# Crystals of space group Pca2_1 compared by lattice parameter c, volume per atom and lattice parameter b

The table lists the lattice parameter c, volume per atom and lattice parameter b of 10 crystals of space group Pca2_1, calculated with r2SCAN in the unnamed code.

\begin{tabular}{lrrr}
\hline
crystal & c (Å) & volume per atom (Å³) & b (Å) \\
\hline
HfSe2 & 6.467 & 22.92 & 6.3685 \\
HfS2 & 6.154 & 19.78 & 6.0539 \\
HfO2 & 5.060 & 11.13 & 5.0304 \\
ZrS2 & 6.181 & 20.23 & 6.1069 \\
NiAsP & 5.596 & 14.61 & 5.5979 \\
ZnSnN2 & 5.491 & 13.61 & 6.7926 \\
ZnAlNO & 5.097 & 11.01 & 6.3106 \\
ZrO2 & 5.098 & 11.39 & 5.0725 \\
LiSiNO & 4.747 & 9.77 & 6.3479 \\
TiS2 & 5.878 & 17.43 & 5.8633 \\
\hline
\end{tabular}

Crystals with a larger lattice parameter c mostly have a larger volume per atom as well. ZnAlNO and HfO2 go against this tendency: ZnAlNO has the larger lattice parameter c (5.097 Å against 5.060 Å), yet its volume per atom is smaller (11.01 Å³ against 11.13 Å³). The mean volume per atom is 10.82 Å³ for the 4 crystals that contain oxygen and 18.10 Å³ for all others.